Computed maximum gap near the Fermi level and maximum shift of a host atom for aluminium interstitials

Listed below are the maximum gap near the Fermi level and maximum shift of a host atom of 14 aluminium interstitials, as calculated with PBEsol in VASP 6.6.1.

```
crystal     crystal structure                                                                       defect  max. gap near the Fermi level (eV)  max. shift of a host atom (Å)
AlGaO3                    R-3                                            Al interstitial, cell of 41 atoms                                 2.6                          0.656
Al2GaInO6                  R3                                            Al interstitial, cell of 41 atoms                                 2.3                          0.940
MgAlInO4                  R3m                                            Al interstitial, cell of 29 atoms                                 2.0                          0.878
AlInO3               P6_3/mmc                                            Al interstitial, cell of 31 atoms                                 1.5                          0.883
Al5AsP4                   I-4                                            Al interstitial, cell of 41 atoms                                 1.3                          0.181
Al3GaIn2N6                 Cm                                            Al interstitial, cell of 37 atoms                                 1.2                          1.289
Al4C3                    R-3m  Al interstitial, +1.5% biaxial strain in the (0001) plane, cell of 50 atoms                                 1.1                          0.234
Al2CdS4                spinel                                            Al interstitial, cell of 29 atoms                                 1.0                          1.743
Al2CdSe4               spinel                                            Al interstitial, cell of 29 atoms                                 0.4                          1.871
Al4SbP3                    Cm                                            Al interstitial, cell of 33 atoms                                 0.4                          0.265
AlGa5Sb6                 P3m1                                            Al interstitial, cell of 37 atoms                                 0.3                          0.234
Al5SbAs3P                  Cm                                            Al interstitial, cell of 31 atoms                                 0.3                          0.198
AlGaInSb3                Imm2     Al interstitial, +2% biaxial strain in the (100) plane, cell of 31 atoms                                 0.3                          2.655
AlGaAsP                  Pmm2                                            Al interstitial, cell of 33 atoms                                 0.2                          0.335
```

At the top end of the maximum shift of a host atom range stands the Al interstitial in AlGaInSb3 with 2.655 Å. The bottom end is the Al interstitial in Al5AsP4 with 0.181 Å. No clear connection between maximum gap near the Fermi level and maximum shift of a host atom can be seen in these data. Averaged over the 4 crystals that contain phosphorus, the maximum shift of a host atom is 0.245 Å, against 1.138 Å for the rest.